**Computed effective hole mass, longitudinal speed of sound and Young's modulus of selected crystals of space group R-3m**

Using r2SCAN in the unnamed plane-wave code, I worked out the effective hole mass, longitudinal speed of sound and Young's modulus for 13 crystals of space group R-3m, and these calculated values make up the table below.

```
crystal,hole mass (mₑ),longitudinal speed of sound (km/s),Young's modulus (GPa)
AlGaAu2O4,0.406,5.28,181.81
Sc3GaN4,0.688,8.86,324.38
KInSe2,0.581,3.85,55.40
La4ZrHf3O14,0.826,6.33,237.36
Cu3AgO2,0.556,3.87,27.15
K4CdP2,2.376,3.67,22.39
CsCd4P3,0.150,3.79,61.30
CuBiO2,1.255,4.31,57.80
MgSn3C4N8,0.543,5.22,65.94
ScAuO2,0.405,5.04,121.06
RbKSn2O3,0.240,3.77,56.89
La4Zr3HfO14,0.888,6.71,231.02
Sc3InN4,0.410,8.50,340.18
```

Of the crystals in the table, Sc3InN4 has the highest Young's modulus (340.18 GPa) and K4CdP2 has the lowest Young's modulus (22.39 GPa). On the whole, crystals with a higher longitudinal speed of sound also have a higher Young's modulus, although the pattern is not perfect. Cu3AgO2 and CsCd4P3 are a case where the tendency fails, since Cu3AgO2 has the higher longitudinal speed of sound (3.87 km/s compared with 3.79 km/s) but a Young's modulus that is lower (27.15 GPa compared with 61.30 GPa). If the table is split into the 3 crystals that contain scandium and the remainder, the mean Young's modulus is 261.87 GPa for the first group and 99.71 GPa for the second.